Using PBEsol within the unnamed code, we calculated the effective hole mass, bulk modulus, shear modulus and formation energy of 8 crystals that contain indium. The results are collected in the table.

| crystal | hole mass (mₑ) | bulk modulus (GPa) | shear modulus (GPa) | formation energy (eV/atom) |
|---|---|---|---|---|
| ScInO3 (R3c) | 1.85 | 175.5 | 70.69 | −2.593 |
| GaInO3 (R3c) | 1.51 | 176.1 | 75.58 | −1.754 |
| InAg2BS4 (I-4) | 0.71 | 79.1 | 19.87 | −0.367 |
| GaIn2P3 (P3m1) | 0.14 | 70.9 | 36.57 | −0.246 |
| Ga2In5P7 (R3m) | 0.15 | 70.2 | 35.75 | −0.238 |
| AlGa10InAs2P10 (P1) | 0.21 | 73.8 | 46.89 | −0.235 |
| Al2GaInSb2AsP (Cm) | 0.13 | 60.0 | 32.24 | −0.201 |
| AlInB2P4 (Amm2) | 0.26 | 107.9 | 63.52 | −0.090 |

Of all entries, ScInO3 shows the largest effective hole mass, 1.85 mₑ, whereas the effective hole mass of Al2GaInSb2AsP, 0.13 mₑ, is the smallest. In general, the effective hole mass is larger where the bulk modulus is higher, although the relation is not strict. A counterexample is given by GaInO3 and ScInO3. With a bulk modulus of 176.1 GPa, GaInO3 exceeds ScInO3 (175.5 GPa) in this respect, but its effective hole mass, 1.51 mₑ, is smaller than the 1.85 mₑ found for ScInO3. Crystals that contain phosphorus, 5 in number, show a mean effective hole mass of 0.18 mₑ, whereas the others show a mean of 1.36 mₑ.